## Crystals that contain selenium compared by transverse speed of sound and formation energy

Calculations with PET-MAD-S 1.6 in UPET 0.3.1 supplied the transverse speed of sound and formation energy for the 9 crystals that contain selenium listed here.

```
crystal	structure	transverse speed of sound (km/s)	formation energy (eV/atom)
Cd6Te3Se2S	C2/m	1.98	-0.5225
Zn2Hg2SeS3	Pmm2	1.84	-0.5883
ZnCd3Te3Se	R3m	1.57	-0.6191
Ga2TeSeS	Cc	2.12	-0.6787
Al4Cd2Se7S	R3m	2.43	-0.9511
Zn5SeS4	Imm2	2.76	-0.9893
Al4Cd2Se5S3	Cm	2.60	-1.0056
MgZn2SeS2	Imm2	2.68	-1.1620
Mg4TeSe2S	P3m1	2.30	-1.3986
```

The transverse speed of sound ranges from 1.57 km/s for ZnCd3Te3Se to 2.76 km/s for Zn5SeS4. Broadly speaking, transverse speed of sound and formation energy move in opposite directions in this table. The trend fails for Zn5SeS4 against Mg4TeSe2S: Zn5SeS4 leads in transverse speed of sound (2.76 km/s against 2.30 km/s), but its formation energy is higher (−0.9893 eV/atom against −1.3986 eV/atom). Cd6Te3Se2S and ZnCd3Te3Se form another exception: Cd6Te3Se2S has the higher transverse speed of sound (1.98 km/s against 1.57 km/s), yet its formation energy of −0.5225 eV/atom is higher than the −0.6191 eV/atom of ZnCd3Te3Se.